Formation energy, transverse speed of sound and longitudinal speed of sound of crystals that contain magnesium

The table below lists formation energy, transverse speed of sound and longitudinal speed of sound for 18 crystals that contain magnesium. These are calculated values, obtained with MACE-MPA-0+D3(BJ) using MACE.

```
crystal         structure  formation energy (eV/atom)  transverse speed of sound (km/s)  longitudinal speed of sound (km/s)
Mg4ZnO5              C2/m                      −2.677                               5.1                                8.49
SrMgTi2O6           Fm-3m                      −3.043                               4.8                                8.55
Mg4GeSnO8            P2/m                      −2.493                               4.4                                7.53
Mg4Zn3O7              R3m                      −2.333                               4.2                                7.61
Mg6SiGe2             Immm                      −0.231                               3.6                                6.14
Mg3ZnSiGeO8          P3m1                      −2.520                               3.3                                6.57
MgZnSiO4       I2_12_12_1                      −2.600                               3.2                                6.43
Mg6SiGeSn            Imm2                      −0.192                               3.2                                5.64
BaNa2MgN2O8           P-3                      −1.420                               3.1                                5.56
Mg3Zn2Se5          I4/mmm                      −0.980                               3.0                                5.10
MgIn4CdO8           F-43m                      −1.872                               2.8                                5.59
MgZn3CdO5             R3m                      −1.712                               2.6                                5.58
MgZnCdO3             P3m1                      −1.818                               2.4                                5.40
MgZnCdSe3            P3m1                      −0.819                               1.9                                3.93
Mg3Zn2CdTe6          P3m1                      −0.575                               1.7                                3.68
Mg2ZnTe2S            P3m1                      −0.725                               1.7                                3.81
MgBeHg2S4            P3m1                      −0.650                               1.7                                3.89
Mg2Cd6TeSe4S3          Cm                      −0.752                               1.7                                3.67
```

In most cases, a crystal whose longitudinal speed of sound is higher has a formation energy that is lower. The trend does not hold everywhere. Mg6SiGe2 has a higher longitudinal speed of sound than Mg3Zn2Se5 (6.14 km/s vs. 5.10 km/s), and still its formation energy (−0.231 eV/atom) is higher than that of Mg3Zn2Se5 (−0.980 eV/atom).

A similar longitudinal speed of sound does not mean a similar formation energy. Mg6SiGeSn has 5.64 km/s and MgIn4CdO8 has 5.59 km/s, yet the formation energies are −0.192 eV/atom and −1.872 eV/atom. Mg6SiGeSn has the highest formation energy, at −0.192 eV/atom, while SrMgTi2O6 has the lowest, at −3.043 eV/atom. The mean formation energy is −2.249 eV/atom for the 10 crystals that contain oxygen and −0.615 eV/atom for all the others.